Calculated band gaps for crystals that contain caesium

I calculated the band gaps of 12 crystals that contain caesium with HSE06 in VASP, and the results are in the table below. I should mention that the geometries were relaxed with r2SCAN before these calculations were done. The mean atomic mass in the table is not a result of the calculations. It follows directly from the formula.

| crystal | structure | mean atomic mass (u) | band gap (eV) |
|---|---|---|---|
| Cs2GeSnBr6 | P4/mmm | 94 | 0.51 |
| CsLiAu2Cl6 | I-4m2 | 75 | 0.99 |
| CsBiTe2 | R-3m | 149 | 1.54 |
| CsKTiAg2Te4 | Pma2 | 105 | 1.55 |
| Cs4TeS | R-3m | 115 | 2.57 |
| Cs2LiVS4 | Fddd | 56 | 2.65 |
| Cs2O | Pnma | 94 | 2.77 |
| CsPbCl3 | cubic perovskite | 89 | 2.89 |
| CsRbPtCl6 | F-43m | 70 | 3.37 |
| CsCu2I3 | Cmcm | 107 | 3.50 |
| CsPbBr3 | Pnma | 116 | 3.75 |
| CsKNb2O6 | R3m | 45 | 4.22 |

Comparing the mean atomic mass with the band gap, there is no clear relation between them for this set of crystals. CsKNb2O6 has the largest band gap in the table, 4.22 eV, and Cs2GeSnBr6 the smallest, 0.51 eV. Compare CsKTiAg2Te4 and CsCu2I3. Their mean atomic masses are 105 u and 107 u, nearly equal, but their band gaps are 1.55 eV and 3.50 eV.